Computed elastic constant C44, elastic constant C13 and bulk modulus for crystals that contain hafnium

Using VASP at the PBE level, I obtained the elastic constant C44, elastic constant C13 and bulk modulus of 13 crystals that contain hafnium, as listed below.

```
crystal     structure  C44 (GPa)  C13 (GPa)  bulk modulus (GPa)
HfSiC2         P6_3mc       9.38      92.36                 163
ZrHfO4          I-4m2      25.92     136.28                 179
CaHfS3            R32      33.05      49.99                  69
HfH2           I4/mmm      44.62     117.47                 148
ZrHfTiSiO8      I-4m2      54.58     136.40                 200
KHf2BiO6       P4/mmm      69.62      94.18                 162
Sr2HfTiO6        P4mm      77.75      79.47                 139
HfTiSiGeO8      I-4m2      95.20     149.76                 209
Hf3BC2         I4/mmm     131.03      92.65                 213
ZrHfBe10       P6/mmm     161.87      51.32                 130
HfBe5          P6/mmm     161.98      54.62                 132
HfWC2          P4/mmm     175.58     114.14                 301
HfTaNbC3         I4mm     177.72     115.28                 288
```

Crystals with a higher elastic constant C13 mostly have a higher bulk modulus as well. The tendency does not hold for HfH2 and Hf3BC2: although the elastic constant C13 of HfH2 (117.47 GPa) is higher than that of Hf3BC2 (92.65 GPa), the bulk modulus of HfH2 (148 GPa) is lower than that of Hf3BC2 (213 GPa). Split into two groups, the table gives a mean elastic constant C13 of 126.17 GPa for the 3 crystals that contain silicon and 90.54 GPa for all others.